# Results for crystals that contain sulfur: formation energy and elastic constant C13

Calculated values of formation energy and elastic constant C13 are given below for 17 crystals that contain sulfur. All were obtained with PET-OMat-S in UPET.

| crystal | structure | formation energy (eV/atom) | C13 (GPa) |
|---|---|---|---|
| Cu4As2S | P4/mmm | 0.2287 | 47.6 |
| Hg5TeS4 | I-4m2 | −0.1166 | 40.0 |
| GaAuS2 | P-3m1 | −0.0709 | 62.6 |
| BaSnS3 | R3m | −0.6879 | 40.6 |
| Mg5TeSeS3 | R3m | −1.2393 | 30.2 |
| Ca3Se2S | P-6m2 | −1.9871 | 23.6 |
| MgPbSeS | P3m1 | −0.8132 | 33.9 |
| Sr2CuS3 | P-6 | −1.1145 | 21.9 |
| GaInS3 | R3c | −0.4869 | 35.7 |
| Na6InAuS4 | R-3 | −0.7759 | 13.6 |
| Mg2Cd4Te3S3 | P3m1 | −0.7146 | 27.2 |
| FeNi3S8 | R-3 | −0.3137 | 64.0 |
| MgSn2Se2S | P-3m1 | −0.6719 | 44.8 |
| Co2SeS | P-6m2 | −0.1970 | 79.7 |
| TiSn3Te4S4 | R3m | −0.4141 | 25.3 |
| TiWPS | P-6m2 | −0.5431 | 100.9 |
| ZnSiS3 | R3c | −0.3814 | 43.5 |

The highest elastic constant C13 in the table is found for TiWPS (100.9 GPa), the lowest for Na6InAuS4 (13.6 GPa). Crystals with a higher elastic constant C13 tend to have a higher formation energy as well, though not without exceptions. An exception is seen for TiWPS and Hg5TeS4: TiWPS has the higher elastic constant C13 of the two (100.9 GPa against 40.0 GPa), yet its formation energy is lower (−0.5431 eV/atom against −0.1166 eV/atom). Likewise, the tendency is not followed by BaSnS3 and TiSn3Te4S4. A higher elastic constant C13 is found for BaSnS3 than for TiSn3Te4S4 (40.6 GPa and 25.3 GPa, respectively), while the formation energy of BaSnS3, at −0.6879 eV/atom, is lower than that of TiSn3Te4S4, at −0.4141 eV/atom.